Listed: band gaps of 17 crystals of space group P-4m2 that contain oxygen, computed with LDA in SIESTA. Relaxation of the structures was done earlier, with PBE, a different method. Mean atomic masses are taken from the formulas, not from the calculations.

| crystal | mean atomic mass (u) | band gap (eV) |
|---|---|---|
| TiGeO4 | 31 | 1.73 |
| HfNbGe2O8 | 45 | 0.00 |
| YTaO4 | 56 | 2.20 |
| ZrGeO4 | 38 | 0.74 |
| Mg3CdO4 | 31 | 1.64 |
| ZrHfO4 | 56 | 4.10 |
| ZrNbO4 | 41 | 0.00 |
| CdCo3O4 | 44 | 0.00 |
| HfGeO4 | 53 | 0.80 |
| HfTi2NbO8 | 41 | 0.00 |
| ScNbO4 | 34 | 1.76 |
| Zn3CdO4 | 47 | 0.33 |
| HfNbO4 | 56 | 0.00 |
| HfNbSi2O8 | 38 | 0.00 |
| HfTiO4 | 48 | 2.30 |
| HfNbSn2O8 | 53 | 0.00 |
| ZrTiO4 | 34 | 2.31 |

Knowing the mean atomic mass of a crystal here says little about its band gap.